The table gives calculated values of the ionisation energy, electron affinity and band gap for 11 sheets that contain selenium. The calculations were done in VASP with LDA. The crystal structures used here had been relaxed beforehand with a different method, r2SCAN+D3(BJ).

| crystal | form | ionisation energy (eV) | electron affinity (eV) | band gap (eV) |
|---|---|---|---|---|
| WSeS | single layer | 5.638 | 3.935 | 1.702 |
| GaIn2Se3 | single layer | 6.102 | 4.546 | 1.556 |
| In2SeS | 3 layers | 5.763 | 4.285 | 1.478 |
| GaSe | 3 layers | 5.517 | 4.328 | 1.189 |
| Ga4TeSe3 | 2 layers | 5.381 | 4.248 | 1.133 |
| In2TeSe | 2 layers | 5.322 | 4.356 | 0.966 |
| Sn2SeS3 | single layer | 6.396 | 5.532 | 0.864 |
| Zr3Se2S4 | single layer | 6.314 | 5.479 | 0.835 |
| ZrHf3Se3S5 | single layer | 6.085 | 5.469 | 0.616 |
| As2Se3 | 2 layers | 5.300 | 4.724 | 0.576 |
| Sn3TeSe8 | single layer | 5.816 | 5.474 | 0.342 |

When the crystals are compared, those with a larger band gap usually show a smaller electron affinity, though there may be exceptions. GaIn2Se3 and Ga4TeSe3 go against this tendency. GaIn2Se3 has the larger band gap of the two (1.556 eV against 1.133 eV), but its electron affinity (4.546 eV) is larger than that of Ga4TeSe3 (4.248 eV). The largest band gap is found for WSeS and the smallest for Sn3TeSe8, with values of 1.702 eV and 0.342 eV.